This section reports calculated maximum atomic spin moment and density of states near the Fermi level for 10 point defects in crystals that contain cobalt. All values were obtained with r2SCAN+rVV10 as implemented in the unnamed code. All calculations were performed on structures that had been relaxed beforehand with r2SCAN.

<table>
<tr><th>crystal</th><th>crystal structure</th><th>defect</th><th>max. spin moment of an atom (μB)</th><th>DOS within 0.4 eV of the Fermi level (states/eV per atom)</th></tr>
<tr><td>Al2GaCo3</td><td>P4/mmm</td><td>Pb-doped, cell of 24 atoms</td><td>0.69</td><td>0.426</td></tr>
<tr><td>Co3Mo</td><td>P6_3/mmc</td><td>Nb-doped, cell of 24 atoms</td><td>0.78</td><td>0.683</td></tr>
<tr><td>CoSi</td><td>CsCl type</td><td>In-doped, cell of 32 atoms</td><td>0.92</td><td>0.507</td></tr>
<tr><td>VAlCo2</td><td>Heusler</td><td>V vacancy, cell of 31 atoms</td><td>1.05</td><td>0.479</td></tr>
<tr><td>Co9Ge4B2</td><td>I-42m</td><td>B vacancy, cell of 29 atoms</td><td>1.35</td><td>0.648</td></tr>
<tr><td>TiCo</td><td>CsCl type</td><td>far pair of Fe dopants, cell of 32 atoms</td><td>1.44</td><td>0.572</td></tr>
<tr><td>CoPt</td><td>P4/mmm</td><td>Al-doped, cell of 32 atoms</td><td>2.23</td><td>0.744</td></tr>
<tr><td>TiCoF6</td><td>Fm-3m</td><td>Co vacancy, cell of 31 atoms</td><td>2.98</td><td>0.257</td></tr>
<tr><td>Ga5Fe3Co8</td><td>R-3m</td><td>Ga-on-Fe antisite (site 1 of 2), cell of 48 atoms</td><td>3.00</td><td>0.525</td></tr>
<tr><td>CoCu2Ag</td><td>P3m1</td><td>11.1% Fe</td><td>3.16</td><td>0.451</td></tr>
</table>

The largest maximum atomic spin moment in the table belongs to CoCu2Ag with 11.1% Fe (3.16 μB), the smallest to Pb-doped Al2GaCo3 (0.69 μB). For the crystals listed, the maximum atomic spin moment gives no reliable indication of the density of states near the Fermi level. The Co vacancy in TiCoF6 and the Ga-on-Fe antisite in Ga5Fe3Co8 have nearly the same maximum atomic spin moment (2.98 μB and 3.00 μB), yet their densities of states near the Fermi level differ clearly, at 0.257 states/eV per atom and 0.525 states/eV per atom.